**Formation energy, density and volume per atom in crystals that contain arsenic**

For 7 crystals that contain arsenic, we calculated the formation energy, density and volume per atom with PBE, using GPAW 26.7.0. The results are collected in the table that follows.

<table>
<tr><th>crystal</th><th>formation energy (eV/atom)</th><th>density (g/cm³)</th><th>volume per atom (Å³)</th></tr>
<tr><td>Mo2AsP (P-6m2)</td><td>-0.457</td><td>8.0</td><td>15.426</td></tr>
<tr><td>Zn4Cu4AsP3 (P-43m)</td><td>-0.067</td><td>6.0</td><td>15.848</td></tr>
<tr><td>AlGa2As3 (Cc)</td><td>-0.391</td><td>4.5</td><td>23.845</td></tr>
<tr><td>CaIn2AsP (P6_3mc)</td><td>-0.608</td><td>4.7</td><td>26.341</td></tr>
<tr><td>CdAs (zinc blende)</td><td>0.183</td><td>5.4</td><td>28.655</td></tr>
<tr><td>AlIn3Sb2As2 (Cmm2)</td><td>-0.195</td><td>5.1</td><td>31.052</td></tr>
<tr><td>Ba3As4P2I4 (P3m1)</td><td>-0.487</td><td>4.2</td><td>39.227</td></tr>
</table>

The volume per atom ranges from 15.426 Å³ for Mo2AsP up to 39.227 Å³ for Ba3As4P2I4. On the whole, the density and the volume per atom move in opposite directions: where the density is higher, the volume per atom is usually smaller. Compare CdAs and AlGa2As3: the density is higher for CdAs (5.4 g/cm³, against 4.5 g/cm³), while the volume per atom is larger (28.655 Å³, against 23.845 Å³). Of the two, CdAs is the denser even though its atoms take up more room. The explanation lies entirely in their mass: the atoms of CdAs weigh 93.67 u on average, against 65.20 u for AlGa2As3.